For 6 crystals of two elements, this entry gives density and volume per atom as obtained from PBE calculations in VASP 6.6.1. Only the formula is needed for the mean atomic mass, which is therefore not a result of the calculations.

\begin{tabular}{lrrr}
\hline
crystal & density (g/cm³) & mean atomic mass (u) & volume per atom (Å³) \\
\hline
AlFe (CsCl type) & 5.8 & 41.4 & 11.88 \\
FeNi2 (fluorite) & 7.3 & 57.7 & 13.21 \\
YB (P6\_3/mmc) & 3.7 & 49.9 & 22.48 \\
Hg6H (Cmmm) & 11.6 & 172.1 & 24.60 \\
SiTe3 (P6\_3/mmc) & 5.9 & 102.7 & 28.83 \\
CeTe2 (P4/nmm) & 7.0 & 131.8 & 31.05 \\
\hline
\end{tabular}

Hg6H shows the highest density in the table (11.6 g/cm³), while YB shows the lowest (3.7 g/cm³). In most cases, a crystal whose mean atomic mass is higher also has a higher density.

Compared with AlFe, YB has a higher mean atomic mass, 49.9 u against 41.4 u. Even so, its density of 3.7 g/cm³ is lower than that of AlFe, 5.8 g/cm³. Volumes per atom of 22.48 Å³ for YB and 11.88 Å³ for AlFe explain the order. The atoms of YB are heavier, yet they take up more room by a greater factor, so YB is the less dense crystal.